# Table of band gaps for crystals of two elements

The table below lists the band gaps of 13 crystals of two elements, calculated with TPSS in VASP 6.6.1. The crystal structures were relaxed beforehand with rev-vdW-DF2. The mean atomic mass is not a result of the calculations. It follows directly from the chemical formula.

```
crystal	band gap (eV)	mean atomic mass (u)
PdPb2 (I4/mmm)	0.0	173.61
ReTe2 (Pa-3)	0.0	147.14
PbS (rock salt)	0.4	119.63
Sb2Se3 (Pnma)	0.9	96.09
PdSe2 (Pbca)	0.0	88.12
PdSe2 (P6_3/mmc)	0.0	88.12
PdSe2 (CdI2 type)	0.0	88.12
PbF2 (Pnma)	4.4	81.73
CrBr3 (R-3)	1.7	72.93
GeS (Cmcm)	0.5	52.34
BN (P6_3/mmc)	3.6	12.41
BN (Fmm2)	3.5	12.41
BN (R3m)	4.2	12.41
```

Split the table into the 3 crystals that contain boron and the rest. The mean band gap is 3.8 eV for the first group and 0.8 eV for the second. Crystals with a higher mean atomic mass tend to have a smaller band gap. Compare PbS and PdSe2 (Pbca): the mean atomic mass is 119.63 u for PbS and 88.12 u for PdSe2 (Pbca), so PbS has the higher mean atomic mass. Its band gap, however, is larger: 0.4 eV against 0.0 eV.